This table reports calculated effective electron mass, minimum direct gap and volume per atom for 8 crystals of space group Amm2. The calculations were made with PBE in VASP. Whether each of these crystals can actually be made is not shown by such calculations. Some are known only on paper.

```
crystal,electron mass (mₑ),minimum direct gap (eV),volume per atom (Å³)
SrCaZr2O6,0.954,3.917,14.6
KZr2AlO6,0.642,3.536,18.6
Ca2HfSnO6,0.371,3.068,13.9
ZrHfGe2O6,0.586,3.045,14.3
Li5PS4Cl2,1.251,2.812,18.9
Ta3NbO10,0.880,2.697,17.7
Si7Ge,0.313,0.663,20.8
MgCd2HgSe4,0.042,0.318,29.3
```

Among these crystals, the volume per atom reaches its maximum of 29.3 Å³ for MgCd2HgSe4 and its minimum of 13.9 Å³ for Ca2HfSnO6. Where one crystal has a larger volume per atom than another, its minimum direct gap is in most cases smaller.

SrCaZr2O6 does not fit this tendency: its volume per atom is larger than that of Ca2HfSnO6 (14.6 Å³ against 13.9 Å³), yet its minimum direct gap is larger (3.917 eV against 3.068 eV). Averaged over the 5 crystals that contain oxygen, the volume per atom is 15.8 Å³. For the rest of the table, the mean is 23.0 Å³.